## Calculated values of maximum zone-centre phonon frequency without LO shift, formation energy and minimum optical phonon frequency for crystals of space group Pmmm

For 16 crystals of space group Pmmm, the maximum zone-centre phonon frequency without LO shift, formation energy and minimum optical phonon frequency were calculated with PET-OMat-S using UPET 0.3.1. The results are tabulated below.

```
crystal      max. phonon at Γ, no LO shift (cm⁻¹)  formation energy (eV/atom)  min. optical phonon at Γ (cm⁻¹)
YSc2GaN4                                   596.90                     -1.3680                             -136
LiLaGeP2                                   340.67                     -0.7518                               91
TiAlCoIr                                   359.51                     -0.7305                              138
Al4CoNi2Ru                                 422.29                     -0.6614                              154
ZrHf3Si4                                   338.24                     -0.4793                              -48
Ti3NbSi2Ge2                                357.03                     -0.4326                              -44
Ni3Pt3Si2                                  324.68                     -0.4145                               36
NbV3Si4                                    442.12                     -0.2900                             -128
ScCoH2                                    1509.19                     -0.2237                              -44
MnFeNiPt                                   262.75                     -0.1682                              130
MnFeCo3Pt3                                 249.25                     -0.1482                              103
Mn2AlAu                                    285.00                     -0.1354                              120
Mn2FeNi12Pd                                280.76                     -0.0729                              133
CoNiPd2                                    227.32                      0.0433                               96
CoNiPdRu                                   235.24                      0.1983                              121
Co3Ag                                      252.41                      0.2610                              110
```

The formation energy was highest for Co3Ag, with 0.2610 eV/atom, and lowest for YSc2GaN4, with -1.3680 eV/atom. In general, the maximum zone-centre phonon frequency without LO shift was lower where the formation energy was higher.

An exception appeared between ScCoH2 and LiLaGeP2. The formation energy was -0.2237 eV/atom for ScCoH2 and -0.7518 eV/atom for LiLaGeP2, but the maximum zone-centre phonon frequency without LO shift was 1509.19 cm⁻¹ and 340.67 cm⁻¹, so the maximum zone-centre phonon frequency without LO shift of ScCoH2 was higher. A further departure was recorded for NbV3Si4 relative to ZrHf3Si4. Its formation energy was higher (-0.2900 eV/atom against -0.4793 eV/atom), and its maximum zone-centre phonon frequency without LO shift was nevertheless higher (442.12 cm⁻¹ against 338.24 cm⁻¹).

The phonon frequencies were listed in the table, with imaginary frequencies given as negative values. Any such value showed that the structure was unstable in the form computed. Whether every crystal listed here can be synthesised was not established by the calculations. Some are known only as hypothetical structures.